# Computed values of minimum direct gaps across crystals that contain antimony

The table below lists the minimum direct gaps of 11 crystals that contain antimony, calculated with r2SCAN in VASP 6.6.1. The column for mean atomic mass is computed from the formula of each crystal and is independent of the method used.

| crystal | mean atomic mass (u) | minimum direct gap (eV) |
|---|---|---|
| CsRbAgSbCl6 (F-43m) | 66.1 | 2.665 |
| Cs2KSbI6 (Fm-3m) | 118.8 | 2.633 |
| K2AgSbS4 (Fddd) | 54.5 | 2.170 |
| Ba2TaSbO6 (Fm-3m) | 67.3 | 2.021 |
| Na3SbSe4 (I-43m) | 63.3 | 1.418 |
| Al5GaSb6 (P-4m2) | 77.9 | 1.271 |
| KAgSb2S4 (C2) | 64.8 | 1.193 |
| Al4Sb3P (P-4m2) | 63.0 | 1.126 |
| Al4SbAs2P (Pm) | 51.3 | 1.038 |
| GaSb4As5 (Cm) | 93.1 | 1.006 |
| Y3Au3Sb4 (I-43d) | 134.5 | 0.889 |

Sorting the crystals by minimum direct gap does not bring out any consistent trend in the mean atomic mass. Of the crystals in the table, CsRbAgSbCl6 has the largest minimum direct gap at 2.665 eV, and Y3Au3Sb4 the smallest at 0.889 eV.

The mean minimum direct gap is 1.145 eV for the 3 crystals that contain aluminium and 1.749 eV for all other crystals in the table. For CsRbAgSbCl6 and Cs2KSbI6, the minimum direct gap values of 2.665 eV and 2.633 eV are nearly equal, whereas the mean atomic mass values of 66.1 u and 118.8 u are not. These results do not demonstrate that all of the crystals can be made, and some exist only as hypothetical structures.